This table collects 8 crystals of space group P3m1. Their effective hole mass, effective electron mass and formation energy were calculated with VASP at the r2SCAN level.

```
crystal     hole mass (mₑ)  electron mass (mₑ)  formation energy (eV/atom)
AlIn4BN6              0.32               0.098                      -0.206
Al3In5N8              0.45               0.132                      -0.590
Al2GaIn3N6            0.46               0.137                      -0.620
Be2Hg2SeS3            0.39               0.151                      -0.516
K2GeSnSb2             0.30               0.199                      -0.367
AlGa4BN6              0.62               0.269                      -0.757
Al2GaAs2P             0.22               0.337                      -0.603
SrHfS3                0.69               0.864                      -1.838
```

There is a general trend in the table for the formation energy to be lower where the effective hole mass is larger. One exception is AlIn4BN6. Its effective hole mass is larger than that of Al2GaAs2P (0.32 mₑ against 0.22 mₑ), yet its formation energy is higher (-0.206 eV/atom against -0.603 eV/atom). The highest formation energy in this set belongs to AlIn4BN6 (-0.206 eV/atom). The lowest belongs to SrHfS3 (-1.838 eV/atom). The calculations do not tell us which of these crystals can be made, and a few of them have only been studied on paper.